**Poisson's ratio, Young's modulus and formation energy for a set of crystals that contain chlorine**

In MACE 0.3.16, we ran MACE-MPA-0+D3(BJ) calculations on 8 crystals that contain chlorine. The table holds the resulting Poisson's ratio, Young's modulus and formation energy. The mean atomic mass in the table is not a result of the calculations. It follows directly from the chemical formula.

```
crystal              Poisson's ratio  Young's modulus (GPa)  mean atomic mass (u)  formation energy (eV/atom)
Cs2Pb2Br3Cl3 (Fmmm)            0.312                  25.17                102.63                      -1.639
CdBiClO2 (P2_1/m)              0.324                  54.52                 77.77                      -1.419
Cd2Bi2BrClO4 (Pm)              0.327                  52.32                 82.21                      -1.389
Ga4N3Cl3 (Cm)                  0.291                  44.32                 42.73                      -0.661
ZrHfBr4Cl4 (P2)                0.254                  18.63                 73.11                      -1.887
ZrHfCl8 (P2)                   0.271                  18.71                 55.33                      -2.041
Rb2ZnNiCl6 (P-3m1)             0.326                  20.78                 50.77                      -1.536
ZrHfBr2Cl6 (P1)                0.265                  18.55                 64.22                      -1.962
```

In most cases, the crystals whose Poisson's ratio is higher are also those whose Young's modulus is higher. Rb2ZnNiCl6 and Ga4N3Cl3 go against this tendency. The Poisson's ratio is 0.326 for Rb2ZnNiCl6 and 0.291 for Ga4N3Cl3, so it is higher for Rb2ZnNiCl6, but the Young's modulus of Rb2ZnNiCl6 is lower: 20.78 GPa compared with 44.32 GPa. The Poisson's ratio is practically the same for CdBiClO2 (0.324) and for Rb2ZnNiCl6 (0.326). Even so, the Young's modulus of CdBiClO2 is 54.52 GPa and that of Rb2ZnNiCl6 is 20.78 GPa. With 0.327, the Poisson's ratio of Cd2Bi2BrClO4 is the highest in this table. The Poisson's ratio of ZrHfBr4Cl4, 0.254, is the lowest. Averaged over the 3 crystals that contain zirconium, the Poisson's ratio comes to 0.263. The other crystals average 0.316.